**Mean nearest-neighbour distances of crystals that contain aluminium**

In this section we compare 9 crystals that contain aluminium. With PET-OMat-S in UPET 0.3.1, we calculate their mean nearest-neighbour distances, which the table lists. We obtain the mean atomic mass from the formula, not from the calculations.

| crystal | mean nearest-neighbour distance (Å) | mean atomic mass (u) |
|---|---|---|
| Sc3AlN4 (Pm-3m) | 2.22 | 27.2 |
| Al3Rh2Ir (C2/m) | 2.59 | 79.8 |
| AlIn3As4 (R3m) | 2.60 | 83.9 |
| La2Al6CuAu (P4mm) | 2.65 | 70.0 |
| AlInAs2 (P-6m2) | 2.62 | 72.9 |
| AlGa2SbN4 (P-4m2) | 1.99 | 43.0 |
| Al5Au4Sn3 (P-42m) | 2.68 | 106.6 |
| AlIn7Sb2N6 (Pm) | 2.20 | 72.4 |
| InAlSb2 (P4/mmm) | 2.98 | 96.3 |

At 2.98 Å, the mean nearest-neighbour distance of InAlSb2 is the largest mean nearest-neighbour distance in the table. The smallest mean nearest-neighbour distance belongs to AlGa2SbN4, with 1.99 Å. Most crystals follow one pattern here: the higher the mean atomic mass, the larger the mean nearest-neighbour distance. Al3Rh2Ir does not follow this trend. Its mean atomic mass is higher than that of La2Al6CuAu (79.8 u against 70.0 u), but its mean nearest-neighbour distance is smaller (2.59 Å against 2.65 Å).